### Data set: crystals that contain caesium and their net spin moments per atom

This exercise uses calculated data for 6 crystals that contain caesium. The table gives net spin moments per atom, obtained with PBEsol+U in VASP. All crystal structures had been optimized with r2SCAN before the calculations. One column is not a calculated result. The mean atomic mass follows from the formula of each crystal.

```
crystal,structure,net moment per atom (μB),mean atomic mass (u)
CsLiCoF4,P4/mmm,0.00,39.25
Cs4Ni3HgF12,R-3m,0.30,56.81
Cs4CdNi3F12,R-3m,0.30,52.41
Cs4MnNi3F12,R-3m,0.55,49.53
CsCoCl3,P6_3/mmc,0.59,59.64
CsCrCl3,C2/m,0.80,58.25
```

Of all the crystals, CsCrCl3 has the largest net spin moment per atom, with 0.80 μB. At the other end stands CsLiCoF4, with 0.00 μB. Next we compare the net spin moment per atom with the mean atomic mass. Crystals with a larger net spin moment per atom mostly have a higher mean atomic mass as well. Cs4MnNi3F12 and Cs4Ni3HgF12 run against this tendency. Although Cs4MnNi3F12 has the larger net spin moment per atom (0.55 μB, compared with 0.30 μB for Cs4Ni3HgF12), its mean atomic mass of 49.53 u is lower than the 56.81 u of Cs4Ni3HgF12.